For 6 crystals of space group C2/m that contain rhodium we compute the lattice parameter b and lattice parameter a with PBE in SIESTA. The table gives the values.

```
crystal  b (Å)   a (Å)
CoNi2Rh  2.591  8.4988
CoRhIr2  2.698  8.8386
CoPd2Rh  2.723  9.0389
CoPt2Rh  2.730  9.0473
RhIr3    2.732  9.0552
CoAu2Rh  2.850  9.2715
```

The lattice parameter a spans from 8.4988 Å for CoNi2Rh to 9.2715 Å for CoAu2Rh. Without a single exception, the crystals stand in the same order by lattice parameter a as by lattice parameter b. The lattice parameter a rises steadily through the series CoNi2Rh 8.4988 Å, CoPd2Rh 9.0389 Å, CoPt2Rh 9.0473 Å, in which one element descends its group.